A table of maximum zone-centre phonon frequency without LO shift, minimum optical phonon frequency and volume per atom for crystals of space group R-3m

The table below lists the maximum zone-centre phonon frequency without LO shift, minimum optical phonon frequency and volume per atom of 7 crystals of space group R-3m. All values were calculated with r2SCAN using VASP.

```
crystal   max. phonon at Γ, no LO shift (cm⁻¹)  min. optical phonon at Γ (cm⁻¹)  volume per atom (Å³)
BaCN2                                     2033                           161.21                20.437
PtRu                                       210                           118.14                14.423
Sb                                         160                           112.65                31.478
Bi                                         114                            87.57                36.614
SrZrN2                                     598                            83.25                14.617
Mg3Cd2O5                                   622                            76.39                10.811
Pb2TeSe                                    124                            23.13                32.079
```

The maximum zone-centre phonon frequency without LO shift and the volume per atom tend to move in opposite directions: where the maximum zone-centre phonon frequency without LO shift is higher, the volume per atom is mostly smaller. An exception is BaCN2. Its maximum zone-centre phonon frequency without LO shift (2033 cm⁻¹) is higher than that of PtRu (210 cm⁻¹), while its volume per atom (20.437 Å³) is larger than that of PtRu (14.423 Å³). The volume per atom ranges from 10.811 Å³ for Mg3Cd2O5 to 36.614 Å³ for Bi.